## Calculated band gaps for crystals that contain phosphorus

The table below gives the band gaps of 10 crystals that contain phosphorus, as calculated with HSE06 in VASP 6.6.1. Before these calculations, the structures were relaxed with PBEsol. The mean atomic mass is not a result of the calculations but follows directly from the formula.

| crystal | structure | mean atomic mass (u) | band gap (eV) |
|---|---|---|---|
| BaHgP | P6_3/mmc | 122.96 | 0.0 |
| BP | NiAs type | 20.89 | 0.0 |
| B4PN3 | Amm2 | 14.53 | 1.3 |
| B3PN2 | Imm2 | 15.24 | 1.5 |
| AlB3P4 | P-43m | 22.91 | 1.6 |
| Ca3AsP | Pmm2 | 45.23 | 1.9 |
| ZrCoP | half-Heusler | 60.38 | 2.0 |
| Al4AsP3 | Cm | 34.47 | 2.2 |
| LiMgP | half-Heusler | 20.74 | 2.2 |
| GaAlP2 | Cm | 39.66 | 2.3 |

Within this table, the mean atomic mass gives no clear indication of the band gap.